### Calculated density and volume per atom of crystals of space group R-3m

For 13 crystals of space group R-3m we collect here the density and volume per atom, obtained from calculations with PET-OMat-S in UPET. It should be kept in mind that the mean atomic mass follows from the formula alone and is not a computed result.

```
crystal      density (g/cm³)  volume per atom (Å³)  mean atomic mass (u)
Li2FeCoO4              4.763                  8.40                  24.1
CrMoN2                 7.748                  9.43                  44.0
Li3FeNi3O8             4.434                  9.51                  25.4
Li2MgMn3O8             3.818                 10.28                  23.6
In4SiGe3O14            6.561                 10.69                  42.2
Fe2Co3Ni3              8.627                 11.18                  58.1
CdGeN2                 5.231                 16.91                  53.3
CeIr3                 16.467                 18.07                 179.2
Lu2Al3Fe               7.394                 18.22                  81.1
Al4As3                 4.112                 19.19                  47.5
AuSbS2                 7.558                 21.03                  95.7
NaCrSe2                4.576                 21.13                  58.2
InBi                   8.828                 30.45                 161.9
```

The volume per atom and the mean atomic mass broadly go together: where the volume per atom is larger, the mean atomic mass is usually higher as well. A counterexample is provided by NaCrSe2 and CeIr3. With a volume per atom of 21.13 Å³, NaCrSe2 lies above CeIr3 at 18.07 Å³, but its mean atomic mass, at 58.2 u, is lower than the 179.2 u found for CeIr3. A further exception involves Li2MgMn3O8 and CrMoN2: Li2MgMn3O8 has the larger volume per atom (10.28 Å³ against 9.43 Å³), yet its mean atomic mass is lower than that of CrMoN2 (23.6 u against 44.0 u).